Point defects in crystals that contain arsenic compared by outward shift of the neighbours and maximum shift of a host atom

Using tblite and GFN1-xTB, the outward shift of the neighbours and maximum shift of a host atom were calculated for 11 point defects in crystals that contain arsenic, as listed in the table below.

| crystal | crystal structure | defect | mean outward shift of neighbours (Å) | max. shift of a host atom (Å) |
|---|---|---|---|---|
| AlGa7As8 | Cm | Ga vacancy (site 4 of 5), cell of 31 atoms | -0.13 | 0.17 |
| Al2GaAsP2 | Imm2 | Al-on-Ga antisite, cell of 30 atoms | -0.07 | 0.07 |
| Al5AsP4 | R3m | P-on-Al antisite (site 2 of 5), cell of 70 atoms | 0.12 | 0.30 |
| Al2Ga4As3P3 | P1 | P-on-Ga antisite (site 2 of 4), cell of 36 atoms | 0.00 | 0.26 |
| GaAs | wurtzite | Ga vacancy, cell of 35 atoms | -0.09 | 0.11 |
| Al4As3P | Cm | P-on-As antisite (site 2 of 4), cell of 32 atoms | -0.05 | 0.06 |
| Al2AsP | P-4m2 | P-on-Al antisite, cell of 32 atoms | 0.05 | 0.29 |
| GaInAsP | P3m1 | In-on-Ga antisite (next to 1 As and 3 P), cell of 32 atoms | 0.15 | 0.24 |
| Al4GaAs5 | I-4 | As vacancy (next to 3 Al and 1 Ga), cell of 29 atoms | -0.49 | 0.91 |
| In2AsP | R3m | As vacancy, cell of 27 atoms | -0.48 | 0.61 |
| AlGa5As6 | Cm | Al-on-Ga antisite (site 3 of 5), cell of 24 atoms | -0.06 | 0.06 |

The outward shift of the neighbours and the maximum shift of a host atom vary largely independently of each other across the table. The largest outward shift of the neighbours belongs to the In-on-Ga antisite in GaInAsP, and the smallest to the As vacancy in Al4GaAs5.